The band gap and effective electron mass of 6 crystals that contain antimony were calculated with PBE in Quantum ESPRESSO and are tabulated below.

```
crystal	band gap (eV)	electron mass (mₑ)
Al6Sb2As3P (P3m1)	0.372	0.137
Li2TaSbO6 (P4/m)	1.672	0.356
GaPb2SbO6 (P4/mmm)	0.495	0.207
K3SbS4 (R3c)	2.126	0.572
Ti2Pb4Sb2O13 (Imm2)	1.366	0.316
Na3Sb (P6_3/mmc)	0.399	0.062
```

Al6Sb2As3P has the smallest band gap (0.372 eV), and K3SbS4 the largest (2.126 eV). Crystals with a larger band gap generally have a larger effective electron mass. Na3Sb departs from this: its band gap is larger than that of Al6Sb2As3P (0.399 eV against 0.372 eV), yet its effective electron mass is smaller (0.062 mₑ against 0.137 mₑ).